Crystals that contain aluminium: minimum direct gap and effective hole mass from calculations

Let's start with the table. It holds the minimum direct gap and effective hole mass of 11 crystals that contain aluminium, all computed with r2SCAN in GPAW. One thing to keep in mind is that the structures were relaxed with PBEsol before these calculations were done. One caution: from calculations like these we cannot tell whether all of these crystals can be made, and some of them exist only on paper.

```
crystal            minimum direct gap (eV)  hole mass (mₑ)
LiAlO2 (P4_12_12)                      5.5           2.566
LuAlO3 (P6_3/mmc)                      4.6           1.207
AlInO3 (R3c)                           3.1           2.763
TaAlO4 (I-4m2)                         3.0           2.687
ScAlInN3 (P3m1)                        2.7           0.709
GaAlP2 (R3m)                           2.4           0.285
ScAl2InN4 (P3m1)                       2.1           0.767
AlGaS3 (Pmn2_1)                        2.0           1.149
AlInS3 (P6_3/mmc)                      1.8           0.880
AlGa2As3 (P3m1)                        1.3           0.162
AlGaSbAs (R3m)                         0.9           0.153
```

- If you sort by effective hole mass, the minimum direct gap tends to climb along with it. It is a tendency, not a strict rule.
- AlGaS3 and ScAlInN3 go against the trend. AlGaS3 has the larger effective hole mass of the two (1.149 mₑ versus 0.709 mₑ), but its minimum direct gap of 2.0 eV is smaller than the 2.7 eV we get for ScAlInN3.
- There is a further exception when you compare AlInS3 with GaAlP2. The effective hole mass of AlInS3 is larger (0.880 mₑ versus 0.285 mₑ). Its minimum direct gap is nevertheless smaller, 1.8 eV against 2.4 eV for GaAlP2.
- For the 4 crystals that contain oxygen, the minimum direct gap averages 4.0 eV, compared with 1.9 eV for the remaining ones.
- The minimum direct gap is largest for LiAlO2 (5.5 eV) and smallest for AlGaSbAs (0.9 eV).